# Table of shear modulus and bulk modulus for crystals that contain magnesium

Calculated values of shear modulus and bulk modulus are given below for 14 crystals that contain magnesium. All were obtained with PET-OMat-S in UPET.

| crystal | shear modulus (GPa) | bulk modulus (GPa) |
|---|---|---|
| LiMg2 (P-6m2) | 15.75 | 26.86 |
| MgMnTe2 (P-4m2) | 11.27 | 36.89 |
| Mg3ZnCd4Te5Se3 (Pm) | 14.33 | 38.26 |
| MgCdSeS (Cm) | 16.60 | 48.99 |
| Mg3HgTe2Se2 (Pmmm) | 17.70 | 49.54 |
| MgHg4S5 (I-4m2) | 17.08 | 50.06 |
| MgAgSn (half-Heusler) | 15.70 | 53.13 |
| Mg2CdSn2S5 (I4/mmm) | 24.97 | 54.41 |
| MgZn4Se4S (R3m) | 25.24 | 54.70 |
| Mg2ScTa (Pmm2) | 29.44 | 69.60 |
| MgBe3SeS3 (R3m) | 39.29 | 73.04 |
| MgZnO2 (P-4m2) | 45.61 | 120.35 |
| MgCuO2 (Amm2) | 54.05 | 122.67 |
| Mg3FeB8 (Cmmm) | 137.21 | 162.43 |

A general tendency is seen: as the bulk modulus becomes higher, the shear modulus mostly becomes higher too. The tendency does not hold for Mg3ZnCd4Te5Se3 compared with LiMg2. With bulk modulus values of 38.26 GPa and 26.86 GPa, their shear moduli are 14.33 GPa and 15.75 GPa, so the shear modulus of Mg3ZnCd4Te5Se3 is lower. For MgAgSn, a higher bulk modulus is obtained than for MgCdSeS (53.13 GPa against 48.99 GPa). Even so, the shear modulus of MgAgSn (15.70 GPa) is lower than that of MgCdSeS (16.60 GPa), so this pair runs counter to the tendency as well.